### Linear thermal expansion coefficient at 300 K and formation energy of crystals of space group P-3m1

What follows is a table of linear thermal expansion coefficient at 300 K and formation energy for 10 crystals of space group P-3m1, computed with PBEsol in VASP 6.6.1.

```
crystal   linear thermal expansion at 300 K (×10⁻⁶/K)  formation energy (eV/atom)
SnPb2S3                                          21.4                     -0.5178
Sc3Au2Pt                                         14.4                     -0.9477
GaIn2N3                                          14.2                      0.0780
Y3MgTl2                                          14.1                     -0.3930
Y3InAg2                                          13.9                     -0.4186
Y3Mg2Tl                                          13.7                     -0.2483
Al2InNi3                                         13.0                     -0.4557
MgZn2O3                                          12.5                     -1.8637
ZrTi2Os3                                          5.8                     -0.6128
SiGe                                              3.7                      0.0253
```

The linear thermal expansion coefficient at 300 K is largest for SnPb2S3 (21.4 ×10⁻⁶/K) and smallest for SiGe (3.7 ×10⁻⁶/K). Knowing the linear thermal expansion coefficient at 300 K of a crystal here tells you little about its formation energy. Sc3Au2Pt and GaIn2N3 have nearly the same linear thermal expansion coefficient at 300 K (14.4 ×10⁻⁶/K and 14.2 ×10⁻⁶/K), but their formation energy differs clearly: -0.9477 eV/atom against 0.0780 eV/atom.